We calculated the density of states near the Fermi level and mean nearest-neighbour distance of 8 films with (001) faces with r2SCAN, using VASP 6.6.1, and collected the results in the table.

```
crystal   crystal structure    film  DOS within 0.2 eV of the Fermi level (states/eV per atom)  mean nearest-neighbour distance (Å)
Zr(001)                 fcc   6.7 Å                                                       1.91                                 3.09
ZrC(001)          rock salt   7.0 Å                                                       0.16                                 2.29
In(001)                 bcc   5.6 Å                                                       0.56                                 3.23
WMo(001)               Imma   4.4 Å                                                       0.81                                 2.58
La(001)                 fcc  10.3 Å                                                       1.89                                 3.64
Sr(001)                 bcc  11.7 Å                                                       1.63                                 4.18
VC(001)           rock salt   4.1 Å                                                       0.48                                 1.99
GeC(001)          rock salt   6.5 Å                                                       0.42                                 2.14
```

Where the mean nearest-neighbour distance is larger, the density of states near the Fermi level is usually higher too. VC(001) and ZrC(001) break the rule: ZrC(001) has a larger mean nearest-neighbour distance (2.29 Å against 1.99 Å) and still a lower density of states near the Fermi level (0.16 states/eV per atom against 0.48 states/eV per atom).